This table covers 7 crystals that contain barium. For each it gives elastic constant C44, volume per atom, shear modulus and longitudinal speed of sound, as calculated with PET-MAD-S 1.6 using UPET.

| crystal | C44 (GPa) | volume per atom (Å³) | shear modulus (GPa) | longitudinal speed of sound (km/s) |
|---|---|---|---|---|
| BaAs (P-6m2) | 17.23 | 36.034 | 18.1 | 3.479 |
| BaO (rock salt) | 39.72 | 21.264 | 41.0 | 4.629 |
| Ba2AuClO2 (R-3m) | 10.07 | 26.190 | 13.2 | 3.277 |
| Ba2Hf2H3N3 (P-4m2) | 65.66 | 14.950 | 66.7 | 5.081 |
| Ba3SeS2 (P-3m1) | 32.57 | 34.180 | 26.5 | 4.176 |
| Ba2MgWS6 (Fm-3m) | 31.17 | 23.143 | 33.7 | 4.795 |
| BaCd2TeC (P3m1) | 30.85 | 25.963 | 26.1 | 3.647 |

The volume per atom is largest for BaAs (36.034 Å³) and smallest for Ba2Hf2H3N3 (14.950 Å³). Crystals with a higher shear modulus mostly have a smaller volume per atom. An exception is BaAs. It has a higher shear modulus than Ba2AuClO2 (18.1 GPa and 13.2 GPa), yet a larger volume per atom (36.034 Å³ and 26.190 Å³).